Table of mean nearest-neighbour distance and formation energy for crystals of space group P4/mbm

The following table covers 15 crystals of space group P4/mbm. The mean nearest-neighbour distance and formation energy given there were calculated in VASP 6.6.1 with r2SCAN.

<table>
<tr><th>crystal</th><th>mean nearest-neighbour distance (Å)</th><th>formation energy (eV/atom)</th></tr>
<tr><td>Sr2ZrSnO6</td><td>2.18</td><td>−3.080</td></tr>
<tr><td>KBaI3</td><td>3.48</td><td>−1.971</td></tr>
<tr><td>NaSbO3</td><td>2.06</td><td>−1.779</td></tr>
<tr><td>MoTeO6</td><td>1.89</td><td>−1.482</td></tr>
<tr><td>Th3Ge2</td><td>2.97</td><td>−0.763</td></tr>
<tr><td>YB4</td><td>1.90</td><td>−0.668</td></tr>
<tr><td>PbSeS</td><td>2.53</td><td>−0.405</td></tr>
<tr><td>RbAsTe2</td><td>3.01</td><td>−0.313</td></tr>
<tr><td>Li3Ge2</td><td>2.60</td><td>−0.283</td></tr>
<tr><td>Li2Pb5</td><td>3.14</td><td>−0.171</td></tr>
<tr><td>Li2Sn5</td><td>3.03</td><td>−0.169</td></tr>
<tr><td>Li2Ga5</td><td>2.69</td><td>−0.169</td></tr>
<tr><td>NiPdB</td><td>2.12</td><td>−0.128</td></tr>
<tr><td>Li2Ge5</td><td>2.72</td><td>−0.020</td></tr>
<tr><td>FeGePb</td><td>2.63</td><td>0.303</td></tr>
</table>

As far as this table shows, the mean nearest-neighbour distance gives no clear indication of the formation energy. The mean formation energy is −2.114 eV/atom for the 3 crystals that contain oxygen, against −0.396 eV/atom for the rest. The formation energy ranges from −3.080 eV/atom for Sr2ZrSnO6 to 0.303 eV/atom for FeGePb.